## Results for crystals of space group P3m1: minimum optical phonon frequency and Young's modulus

Listed below are the minimum optical phonon frequency and Young's modulus of 8 crystals of space group P3m1, as calculated with PET-OMAD-S using UPET. The mean atomic mass is not a calculated quantity. It follows directly from the chemical formula.

| crystal | mean atomic mass (u) | min. optical phonon at Γ (cm⁻¹) | Young's modulus (GPa) |
|---|---|---|---|
| HgPd5 | 122.12 | 20 | 94.0 |
| Zn2Hg2TeS3 | 94.47 | 20 | 47.1 |
| Cd4HgS5 | 81.05 | 15 | 43.8 |
| RbGaSbH | 69.49 | 71 | 39.5 |
| ZrNb3Al2C2 | 55.99 | 77 | 246.6 |
| Si2GeSnC2 | 45.26 | 79 | 162.0 |
| Si7GeC8 | 22.83 | 93 | 403.6 |
| AlBPN | 20.69 | 169 | 252.5 |

With 403.6 GPa, Si7GeC8 has the highest Young's modulus of all crystals in the table, whereas the Young's modulus of RbGaSbH is lowest, at 39.5 GPa. Where the minimum optical phonon frequency is higher, the Young's modulus is mostly higher too.

This trend is not followed by RbGaSbH and HgPd5. For RbGaSbH, the minimum optical phonon frequency is 71 cm⁻¹ and the Young's modulus is 39.5 GPa, while for HgPd5 they are 20 cm⁻¹ and 94.0 GPa. Thus the minimum optical phonon frequency of RbGaSbH is higher, but its Young's modulus is lower. The mean Young's modulus amounts to 270.7 GPa for the 3 crystals that contain carbon and to 95.4 GPa for all other crystals in the table.